Calculations with the unnamed code at the PBE level furnish the shear modulus and maximum atomic spin moment of the 13 crystals of space group Pm-3m collected in the following table.

<table>
<tr><th>crystal</th><th>shear modulus (GPa)</th><th>max. spin moment of an atom (μB)</th></tr>
<tr><td>CaNi3C</td><td>27.39</td><td>0.1</td></tr>
<tr><td>Co3HgC</td><td>92.81</td><td>0.4</td></tr>
<tr><td>Mn3GaC</td><td>120.82</td><td>1.2</td></tr>
<tr><td>Cr3InN4</td><td>121.53</td><td>2.5</td></tr>
<tr><td>Fe4N</td><td>50.82</td><td>3.0</td></tr>
<tr><td>Fe4C</td><td>46.86</td><td>3.1</td></tr>
<tr><td>MnPd2Sb</td><td>23.64</td><td>4.0</td></tr>
<tr><td>Mn4P</td><td>32.77</td><td>4.1</td></tr>
<tr><td>Eu3CoO4</td><td>55.93</td><td>6.4</td></tr>
<tr><td>SrEu3O4</td><td>61.66</td><td>6.6</td></tr>
<tr><td>BaEu3O4</td><td>52.30</td><td>6.6</td></tr>
<tr><td>Ba3EuO4</td><td>39.30</td><td>6.7</td></tr>
<tr><td>GdB6</td><td>95.34</td><td>6.8</td></tr>
</table>

No crystal in the table exceeds GdB6 in maximum atomic spin moment (6.8 μB), and none falls below CaNi3C (0.1 μB). The maximum atomic spin moment does not appear to follow the shear modulus in any consistent way here. If one separates the 4 crystals that contain carbon from the others, the mean maximum atomic spin moment is 1.2 μB in the first group and 5.2 μB in the second.